# Calculated effective electron mass and electron affinity for sheets that contain antimony

For 7 sheets that contain antimony, effective electron mass and electron affinity were calculated with PBE+D3(BJ) in the unnamed plane-wave code, and the table gives the results.

```
crystal            form  electron mass (mₑ)  electron affinity (eV)
BiSbTe2Se      3 layers               0.084                    4.51
BiSbTe3        3 layers               0.088                    4.38
Sb2Te3     single layer               0.098                    4.13
Sb4Se3S3       2 layers               0.140                    4.96
BiSbS3         2 layers               0.152                    5.17
ScSbTe3        2 layers               0.272                    4.82
BiSbS2I2       2 layers               0.306                    4.01
```

BiSbS2I2 has the largest effective electron mass in the table, 0.306 mₑ. The smallest belongs to BiSbTe2Se, with 0.084 mₑ. Across these crystals, effective electron mass and electron affinity appear unrelated.